For 9 lithium-doped crystals the table gives substitution energy and density of states near the Fermi level, each value calculated at the r2SCAN level with the unnamed code.

```
crystal	crystal structure	defect	substitution energy (eV)	DOS within 0.4 eV of the Fermi level (states/eV per atom)
Ca2CuO3	Immm	Li-doped, cell of 30 atoms	-1.65	0.11
CoPtO2	R-3m	Li-doped, cell of 28 atoms	-0.60	0.47
AuPt	WC type	Li-doped, cell of 36 atoms	-1.87	0.50
AuSb2	Pa-3	Li-doped, cell of 24 atoms	-0.03	0.38
IrO2	P4_2/mnm	Li-doped, cell of 24 atoms	-1.07	0.46
In2Au	antifluorite	Li-doped, cell of 24 atoms	0.68	0.31
Co	hcp	Li-doped, cell of 36 atoms	0.90	0.85
MgAl2Cu	Cmcm	Li-doped, cell of 48 atoms	-0.06	0.25
W	bcc	Li-doped, cell of 32 atoms	1.63	0.40
```

If you run down the column, Li-doped Co has the highest density of states near the Fermi level at 0.85 states/eV per atom, and Li-doped Ca2CuO3 has the lowest at 0.11 states/eV per atom. Sorting by density of states near the Fermi level leaves the substitution energies scattered, so for this set there is no clear link between them.

All the defects are neutral, with energies taken for atoms exchanged with the pure elements.